## Crystals that contain tin: mean nearest-neighbour distance and density

Below you will find 21 crystals that contain tin, together with their mean nearest-neighbour distance and density. These numbers were calculated using VASP 6.6.1 and r2SCAN. Only the mean atomic mass column was not calculated in this way: it is taken from the formula.

```
crystal	structure	mean atomic mass (u)	mean nearest-neighbour distance (Å)	density (g/cm³)
Si3GeSn3	Cm	73.3	2.4788	4.63
Si5Sn3C6	R3m	40.6	1.9606	4.54
Si4Ge5Sn2C	Cm	60.4	2.3152	4.68
Si4Sn	R3m	46.2	2.3977	3.36
Cs2SnI3Br3	R3m	111.7	3.0230	4.41
SrAlSn	P-6m2	77.8	2.9578	4.41
SnPb3S4	P4/mmm	108.6	2.9454	6.88
Sn6SeS5	P-3m1	79.3	2.9130	5.29
CoCu2Sn	Heusler	76.2	2.6078	9.27
Ag3Sn	Pmmn	110.6	2.9544	9.74
ScAuSn	P6_3/mmc	120.2	2.8512	9.62
LuCuSn	P6_3mc	119.1	2.7305	9.65
NaSn5	P-42_1m	102.8	2.9090	5.70
Sn2TeSe	Cm	111.0	2.9056	6.02
Hf3SnO8	C2/m	65.2	2.0716	8.76
SiGe8SnC2	Cm	62.7	2.2085	5.31
SiGe3Sn6	Pm	95.8	2.6156	5.34
Cu2AgAuSn2	P4/mmm	111.6	2.7059	10.20
CsRbSn2Br6	P4/mmm	93.5	3.1446	3.92
Si3GeSnC3	Pm	39.0	1.9815	4.61
InAg9AuSn	P4mm	116.8	2.9207	10.66
```

Broadly speaking, where the mean nearest-neighbour distance is larger, the mean atomic mass is higher as well. Not every pair follows this. The mean atomic mass of CsRbSn2Br6 (93.5 u) is lower than that of ScAuSn (120.2 u), even though CsRbSn2Br6 has a larger mean nearest-neighbour distance, 3.1446 Å against 2.8512 Å.